## Overview of crystals of space group P3m1 with calculated maximum atomic spin moment and degree of spin polarisation near the Fermi level

The table lists the maximum atomic spin moment and degree of spin polarisation near the Fermi level of 14 crystals of space group P3m1, calculated with PBE in SIESTA.

| crystal | max. spin moment of an atom (μB) | degree of spin polarisation (%) |
|---|---|---|
| MnCoPd | 3.514 | 41 |
| TiCrN2 | 2.151 | 16 |
| LaTiO3 | 0.917 | 99 |
| Co3Cu2Ru | 1.661 | 27 |
| FeCoPd | 2.893 | 74 |
| Co2NiIr | 1.752 | 28 |
| CoCu | 1.654 | 55 |
| Fe2CoNi | 2.557 | 67 |
| NiPt2Rh | 0.921 | 32 |
| TiSiSnC | 0.198 | 8 |
| ZrHfVO6 | 1.107 | 100 |
| CoPtAsI | 0.366 | 29 |
| Co2PtRh | 1.954 | 34 |
| Co3Ag2Ru | 1.714 | 32 |

Of all entries, ZrHfVO6 reaches the highest degree of spin polarisation near the Fermi level (100 %), while TiSiSnC shows the lowest (8 %). We find no clear link between the degree of spin polarisation near the Fermi level and the maximum atomic spin moment in this set.

Calculations of this kind do not show whether all of these crystals can be made, and some of them exist only on paper.